# Table of elastic constant C44, minimum optical phonon frequency and transverse speed of sound for crystals that contain scandium

The table below lists elastic constant C44, minimum optical phonon frequency and transverse speed of sound for 11 crystals that contain scandium, calculated with PBEsol in VASP 6.6.1.

```
crystal           C44 (GPa)  min. optical phonon at Γ (cm⁻¹)  transverse speed of sound (km/s)
Sc3AlN (Pm-3m)        89.26                            222.7                             5.134
Sc3AlC (Pm-3m)        82.72                            186.2                             5.213
Sc3InN (Pm-3m)        88.66                            152.9                             4.188
Sc2GaCo (P4/mmm)      65.45                            130.9                             3.005
ScIn3N4 (Pm-3m)      127.39                            118.2                             3.798
ScAuO2 (R-3m)         18.50                            111.1                             2.275
YSc2InN4 (R-3m)      105.33                             95.8                             4.509
Y2ScInN4 (R3m)        97.18                             91.9                             4.159
YScGa2N4 (R-3m)       70.29                             85.4                             3.444
NaScCdHg (P4mm)       29.52                             72.2                             1.653
Sc2GeTe4 (I-4m2)      19.93                             11.2                             2.331
```

In most pairs of crystals, the one with the higher minimum optical phonon frequency also has the higher transverse speed of sound. For Sc2GaCo and YSc2InN4 the order is different: Sc2GaCo has the higher minimum optical phonon frequency (130.9 cm⁻¹ versus 95.8 cm⁻¹), while its transverse speed of sound (3.005 km/s) is lower than that of YSc2InN4 (4.509 km/s). A further exception is ScAuO2 compared with YScGa2N4. Although ScAuO2 has a higher minimum optical phonon frequency (111.1 cm⁻¹ versus 85.4 cm⁻¹), its transverse speed of sound of 2.275 km/s is lower than the 3.444 km/s found for YScGa2N4. Sc3AlN has the highest minimum optical phonon frequency here, at 222.7 cm⁻¹, and Sc2GeTe4 the lowest, at 11.2 cm⁻¹.